### Calculated formation energy, mean nearest-neighbour distance and density for crystals that contain molybdenum

The table below lists the formation energy, mean nearest-neighbour distance and density of 18 crystals that contain molybdenum, calculated with PBEsol in the unnamed code. Note on the columns: the mean atomic mass is obtained from the formula, not from the calculations.

```
crystal,structure,formation energy (eV/atom),mean nearest-neighbour distance (Å),density (g/cm³),mean atomic mass (u)
W7Mo,P-4m2,0.09,2.59,18.066,172.9
Al2W5Mo,P-4m2,-0.10,2.54,14.652,133.6
CuPtMo2,P4mm,0.03,2.62,12.972,112.6
CuIrMo2,P4mm,0.16,2.62,13.125,111.9
RuMo,Pmma,0.05,2.67,11.414,98.5
WMoC,P2_12_12,-0.16,2.09,13.187,97.3
TiMo7,P4/mmm,-0.10,2.71,9.777,89.9
Ta2WMoN4,Cm,-0.52,1.96,11.809,87.2
AlCuMo,Imma,-0.17,2.52,7.761,62.2
Ti6NbCu4Mo,Pmmm,-0.06,2.65,6.874,60.9
TiW2MoO8,Cm,-2.20,1.94,8.172,53.3
Ti2Mo2CN,I-4m2,-0.68,2.01,7.017,52.3
TiAl2Mo,I4/mmm,-0.32,2.72,5.407,49.4
VMoN2,P-3m1,-0.95,2.08,7.974,43.7
NaMoO2,R-3m,-1.73,2.16,6.152,37.7
WMoB8,Pmmm,-0.19,1.86,7.225,36.6
CuMoF6,R-3,-2.12,1.94,4.294,34.2
MoSe3O12,P4,-0.63,1.71,4.044,32.8
```

Of all entries, CuIrMo2 has the highest formation energy (0.16 eV/atom) and TiW2MoO8 the lowest (-2.20 eV/atom). Crystals with a higher formation energy tend to have a higher mean atomic mass as well.

The trend does not hold for every pair. WMoB8 has the higher formation energy (-0.19 eV/atom against -2.20 eV/atom), yet its mean atomic mass is lower than that of TiW2MoO8 (36.6 u against 53.3 u). For the 3 entries that contain oxygen, the formation energy averages -1.52 eV/atom. For all other entries it averages -0.34 eV/atom.